Calculated outward shift of the neighbours and maximum shift of a host atom for germanium vacancies

The following table gives calculated values of outward shift of the neighbours and maximum shift of a host atom for 14 germanium vacancies. All calculations used Tersoff and were run in LAMMPS.

\begin{tabular}{lrrrr}
\hline
crystal & crystal structure & defect & mean outward shift of neighbours (Å) & max. shift of a host atom (Å) \\
\hline
SiGe9 & R3m & Ge vacancy (site 2 of 9), cell of 29 atoms & 0.1 & 0.120 \\
Ge & I4\_1/amd & Ge vacancy, +1\% biaxial strain in the (001) plane, cell of 31 atoms & 0.2 & 0.154 \\
SiGe5 & Imm2 & Ge vacancy (next to 4 Ge), +1\% biaxial strain in the (001) plane, cell of 29 atoms & 0.2 & 0.164 \\
SiGe & P3m1 & Ge vacancy (site 4 of 4), cell of 31 atoms & 0.1 & 0.171 \\
SiGe2 & I-4m2 & Ge vacancy (next to 4 Si), cell of 29 atoms & 0.2 & 0.191 \\
Si3Ge5 & Cm & Ge vacancy (site 4 of 5), cell of 31 atoms & 0.1 & 0.208 \\
Si3Ge & R-3m & Ge vacancy, cell of 31 atoms & 0.1 & 0.233 \\
Si5Ge7 & P3m1 & Ge vacancy (site 4 of 7), cell of 47 atoms & 0.1 & 0.245 \\
Si2Ge & I-4m2 & Ge vacancy, cell of 29 atoms & -0.1 & 0.595 \\
Si7Ge & R3 & Ge vacancy, cell of 31 atoms & -0.4 & 1.176 \\
Si3Ge7 & R3m & Ge vacancy (site 1 of 7), cell of 29 atoms & -0.6 & 2.518 \\
SiGe3 & P3m1 & Ge vacancy (site 9 of 9), cell of 35 atoms & -0.6 & 2.548 \\
Si5Ge2 & R3m & Ge vacancy (site 1 of 4), cell of 41 atoms & -0.7 & 2.612 \\
Si3Ge4 & R3m & Ge vacancy (site 1 of 8), cell of 41 atoms & -0.7 & 2.636 \\
\hline
\end{tabular}

A larger maximum shift of a host atom mostly goes with a smaller outward shift of the neighbours in this table. An exception: the Ge vacancy in SiGe2 has a larger maximum shift of a host atom than the Ge vacancy in SiGe9 (0.191 Å and 0.120 Å), but the outward shift of the neighbours of the Ge vacancy in SiGe2, 0.2 Å, is larger than that of the Ge vacancy in SiGe9, 0.1 Å. The maximum shift of a host atom is largest for the Ge vacancy in Si3Ge4 and smallest for the Ge vacancy in SiGe9, at 2.636 Å and 0.120 Å respectively.